Computed data for crystals that contain tantalum: density and volume per atom

For 13 crystals that contain tantalum, the table gives the density and volume per atom as calculated with PBE in the unnamed plane-wave code. Unlike the other columns, the mean atomic mass follows directly from the formula.

```
crystal,structure,mean atomic mass (u),density (g/cm³),volume per atom (Å³)
Ta5Ru,P4/mmm,167.6,16.0,17.4
Ta5Cu,P4/nmm,161.4,15.5,17.3
Ta2Ru,cubic Laves,154.3,14.6,17.5
Ta2F,P4/mmm,127.0,11.9,17.7
Ta2SiO3,P-62m,73.0,10.3,11.8
Ta2Tl,Pn-3m,188.8,9.2,34.0
Zr2Ta,antifluorite,121.1,8.4,24.0
YTaSe3,P6_3/mmc,101.4,7.2,23.2
Ta2SiO3,P6/mmm,73.0,6.7,18.0
TaSiH4,F-43m,35.5,6.5,9.1
YTaTe2I,P4/mmm,130.4,5.5,39.4
TaWSi4,P6/mmm,79.5,5.2,25.5
TaC3,ReO3 type,54.2,4.8,18.6
```

Among these crystals, Ta5Ru has the highest density, at 16.0 g/cm³, and TaC3 the lowest density, at 4.8 g/cm³. The crystals with a higher density mostly also have a higher mean atomic mass. Against this tendency, Ta2SiO3 (P-62m) has a higher density than YTaTe2I (10.3 g/cm³ and 5.5 g/cm³) and still a lower mean atomic mass (73.0 u and 130.4 u). Since density is mean atomic mass over volume per atom, the larger volume per atom of YTaTe2I (39.4 Å³, compared with 11.8 Å³ for Ta2SiO3 (P-62m)) outweighs its heavier atoms and makes it less dense.